Sheets that contain tantalum: minimum direct gap, energy above the bulk and layer spacing

For 7 sheets that contain tantalum, minimum direct gap, energy above the bulk and layer spacing were calculated with PBE+D3(BJ), using VASP 6.6.1. The table gives the results.

| crystal | form | minimum direct gap (eV) | energy above the bulk (J/m²) | layer spacing (Å) |
|---|---|---|---|---|
| TaIrS4 | 2 layers | 0.32 | 0.518 | 5.7827 |
| Ta2GaBiSe8 | 2 layers | 0.83 | 0.379 | 5.9584 |
| Ta2Mo2O11 | 2 layers | 2.68 | 0.480 | 8.4595 |
| TaNbMo2O11 | 2 layers | 2.35 | 0.479 | 8.4594 |
| TaVO5 | 2 layers | 2.12 | 0.425 | 7.0887 |
| Ta2S5 | 2 layers | 0.18 | 0.460 | 5.5493 |
| TaReS4 | 3 layers | 1.37 | 0.577 | 6.0490 |

Here the sequence by layer spacing matches the sequence by minimum direct gap entry for entry.